**Computed band gap and formation energy for crystals that contain cadmium**

The 12 crystals that contain cadmium in the table were treated with PBEsol in GPAW 26.7.0, and their band gap and formation energy are given as calculated.

```
crystal,band gap (eV),formation energy (eV/atom)
MgHf2CdO6 (Pmn2_1),3.17,-2.829
Zn2CdS3 (P3m1),1.39,-0.741
CdPbSeS (P3m1),0.91,-0.425
K2CdPbCl6 (P4/mmm),0.81,-1.441
InCd2AgS4 (Pmn2_1),0.67,-0.540
Cd3Se2S (Imm2),0.61,-0.587
CdHg2Se3 (C2),0.60,-0.300
Cd8Te3Se4S (R3m),0.22,-0.483
InCd (P4/nmm),0.00,0.024
Al2CdHg3Pd2 (Pm),0.00,-0.257
Zn5Cd3 (Pmm2),0.00,0.092
Li2Cd5 (P4/mbm),0.00,-0.126
```

Among these crystals, the formation energy is highest for Zn5Cd3 (0.092 eV/atom) and lowest for MgHf2CdO6 (−2.829 eV/atom). The formation energy broadly decreases as the band gap increases across the table. The trend does not hold for CdPbSeS relative to Cd3Se2S. The band gap is larger for CdPbSeS (0.91 eV) than for Cd3Se2S (0.61 eV), while the formation energy is higher for CdPbSeS (−0.425 eV/atom) than for Cd3Se2S (−0.587 eV/atom). Not all of these crystals need be realizable, since calculations of this kind do not address synthesis, and some exist only on paper.